Listed below are 8 crystals that contain oxygen with their band gaps, as obtained from PBE calculations in CP2K 2026.2. The calculations used structures previously relaxed with r2SCAN. Unlike the other quantities, the mean atomic mass requires no calculation beyond the formula.

| crystal | band gap (eV) | mean atomic mass (u) |
|---|---|---|
| Sr2NbAlO6 (P4/mmm) | 0.561 | 39.11 |
| AgNbO3 (R3c) | 1.970 | 49.75 |
| Y2Zr2O7 (Fd-3m) | 2.907 | 42.93 |
| SrTaO3 (cubic perovskite) | 0.000 | 63.31 |
| Sr2CdGeO5 (Pmm2) | 0.000 | 48.92 |
| WMo2TeO12 (P4) | 0.740 | 43.46 |
| TiNbPb2O6 (P4/mmm) | 0.000 | 65.12 |
| NiWPb2O6 (I4/m) | 1.283 | 75.29 |

For AgNbO3 and Sr2CdGeO5, the mean atomic mass is 49.75 u and 48.92 u respectively, nearly the same, whereas the band gap is 1.970 eV and 0.000 eV. In this set, the band gap shows no clear dependence on the mean atomic mass.